Calculations with MACE-MPA-0, run in MACE 0.3.16, supply the shear modulus and transverse speed of sound of the 8 crystals of space group Imma in the table.

| crystal | shear modulus (GPa) | transverse speed of sound (km/s) |
|---|---|---|
| AlInO3 | 94 | 3.9 |
| TiVMn | 65 | 3.3 |
| AlCoCu | 57 | 2.9 |
| ZrVMn | 47 | 2.6 |
| HfVMn | 66 | 2.5 |
| Cd2SnO4 | 39 | 2.4 |
| HfSnS4 | 24 | 2.2 |
| ThBi | 15 | 1.1 |

Crystals with a higher transverse speed of sound tend to have a higher shear modulus as well. One exception involves AlCoCu and HfVMn. Although AlCoCu has the higher transverse speed of sound, with 2.9 km/s against 2.5 km/s, its shear modulus of 57 GPa is lower than that of HfVMn, 66 GPa. AlInO3 has the highest shear modulus in the table, 94 GPa, and ThBi the lowest, 15 GPa.